Calculated with PBEsol in GPAW, the maximum shift of a host atom and gap between filled and empty levels of 15 point defects in crystals that contain oxygen are collected in the table below.

```
crystal      crystal structure                                             defect  max. shift of a host atom (Å)  gap between filled and empty levels (eV)
ScInSi2O7                   C2          O vacancy (site 3 of 4), cell of 32 atoms                           0.35                                      3.09
Mg3ZnSiGeO8               P3m1          O vacancy (site 3 of 4), cell of 27 atoms                           0.15                                      2.31
HfTi3O8                   Cmmm  Hf-on-Ti antisite (site 1 of 2), cell of 24 atoms                           0.11                                      2.18
TaNb2VO10                  P-4                 V-on-Nb antisite, cell of 28 atoms                           0.21                                      1.57
TeO2                  P4_12_12                        O vacancy, cell of 23 atoms                           0.26                                      1.52
CdMoSiO6                  P312                  Si interstitial, cell of 28 atoms                           0.23                                      0.05
ScNb2InO8                   P2                  In interstitial, cell of 25 atoms                           2.38                                      0.03
TiO2                      Pbcn                       Ti vacancy, cell of 23 atoms                           0.29                                      0.00
CdAs2O6                  P-31m                       As vacancy, cell of 26 atoms                           0.10                                      0.00
AlCuO2                P6_3/mmc                Al-on-Cu antisite, cell of 32 atoms                           0.03                                      0.00
WO3                     P4/nmm                        W vacancy, cell of 31 atoms                           0.87                                      0.00
Cu2O                      R-3m         Cu vacancy (4-fold site), cell of 23 atoms                           0.07                                      0.00
GeO2                  P4_2/mnm                   H interstitial, cell of 25 atoms                           0.26                                      0.00
SnPbO3        cubic perovskite                       Pb vacancy, cell of 39 atoms                           0.16                                      0.00
GeSnO4                  Pmn2_1                       Ge vacancy, cell of 23 atoms                           0.32                                      0.00
```

At 2.38 Å, the maximum shift of a host atom of the In interstitial in ScNb2InO8 is the largest in the set, and at 0.03 Å, that of the Al-on-Cu antisite in AlCuO2 is the smallest. Across the table, the gap between filled and empty levels says little about the maximum shift of a host atom.